# Volume per atom and density for a set of crystals of space group R-3m

The table below lists the volume per atom and density of 8 crystals of space group R-3m, as calculated with SevenNet-l3i5 in SevenNet 0.13.0.

| crystal | volume per atom (Å³) | density (g/cm³) |
|---|---|---|
| TiTaB2 | 11.9 | 8.74 |
| Co3Ru | 11.9 | 9.69 |
| LuSiO | 16.0 | 7.57 |
| Al2SbP | 19.6 | 4.38 |
| Cd2TeSe | 26.2 | 6.85 |
| GeSn4 | 33.3 | 5.45 |
| K4CdP2 | 36.6 | 2.14 |
| RbNdTe2 | 40.4 | 4.99 |

A larger volume per atom is generally accompanied by a lower density in this table. Consider, as a counterexample, GeSn4 and Al2SbP. The volume per atom is 33.3 Å³ for GeSn4 and 19.6 Å³ for Al2SbP, whereas the density is 5.45 g/cm³ and 4.38 g/cm³, so the density of GeSn4 is higher despite its larger volume per atom. The atoms of GeSn4 have a mean mass of 109.49 u, compared with 51.67 u for those of Al2SbP. This difference in mass is what makes GeSn4 denser than Al2SbP, even though each atom of GeSn4 occupies more volume.